The following table holds calculated volume per atom and isotopically pure lattice thermal conductivity at 300 K for 10 crystals that contain potassium. The calculations used PET-MAD-S 1.6 and were run in UPET 0.3.1. Mean atomic masses are given by the formula of each crystal and are not calculated results.

```json
[
  {"crystal": "KMgF3 (cubic perovskite)", "mean atomic mass (u)": 24.08, "volume per atom (Å³)": 12.564, "lattice thermal conductivity at 300 K, single isotopes (W/(m K))": 7.99},
  {"crystal": "KYO2 (R-3m)", "mean atomic mass (u)": 40.00, "volume per atom (Å³)": 16.125, "lattice thermal conductivity at 300 K, single isotopes (W/(m K))": 7.53},
  {"crystal": "KMgP (P4/nmm)", "mean atomic mass (u)": 31.46, "volume per atom (Å³)": 24.969, "lattice thermal conductivity at 300 K, single isotopes (W/(m K))": 4.70},
  {"crystal": "KMgAs (P4/nmm)", "mean atomic mass (u)": 46.11, "volume per atom (Å³)": 26.752, "lattice thermal conductivity at 300 K, single isotopes (W/(m K))": 4.23},
  {"crystal": "K2S (antifluorite)", "mean atomic mass (u)": 36.75, "volume per atom (Å³)": 33.583, "lattice thermal conductivity at 300 K, single isotopes (W/(m K))": 3.97},
  {"crystal": "KAs4IO6 (P6/mmm)", "mean atomic mass (u)": 46.81, "volume per atom (Å³)": 18.734, "lattice thermal conductivity at 300 K, single isotopes (W/(m K))": 3.60},
  {"crystal": "KZnF3 (cubic perovskite)", "mean atomic mass (u)": 32.29, "volume per atom (Å³)": 13.216, "lattice thermal conductivity at 300 K, single isotopes (W/(m K))": 3.46},
  {"crystal": "KSnAs (P6_3mc)", "mean atomic mass (u)": 77.58, "volume per atom (Å³)": 31.442, "lattice thermal conductivity at 300 K, single isotopes (W/(m K))": 3.32},
  {"crystal": "KBiS2 (R-3m)", "mean atomic mass (u)": 78.05, "volume per atom (Å³)": 27.404, "lattice thermal conductivity at 300 K, single isotopes (W/(m K))": 1.82},
  {"crystal": "K4ZnAs2 (R-3m)", "mean atomic mass (u)": 53.09, "volume per atom (Å³)": 36.215, "lattice thermal conductivity at 300 K, single isotopes (W/(m K))": 1.13}
]
```

With 7.99 W/(m K), KMgF3 has the highest isotopically pure lattice thermal conductivity at 300 K of all, while the isotopically pure lattice thermal conductivity at 300 K of K4ZnAs2, 1.13 W/(m K), is the lowest in the table. Crystals with a higher isotopically pure lattice thermal conductivity at 300 K tend to have a lower mean atomic mass, though not without exception.

The tendency does not hold for KMgAs and KZnF3. Although KMgAs has a higher isotopically pure lattice thermal conductivity at 300 K (4.23 W/(m K), compared with 3.46 W/(m K)), its mean atomic mass is higher: 46.11 u against 32.29 u. The 3 crystals that contain magnesium have a mean isotopically pure lattice thermal conductivity at 300 K of 5.64 W/(m K), the others one of 3.55 W/(m K).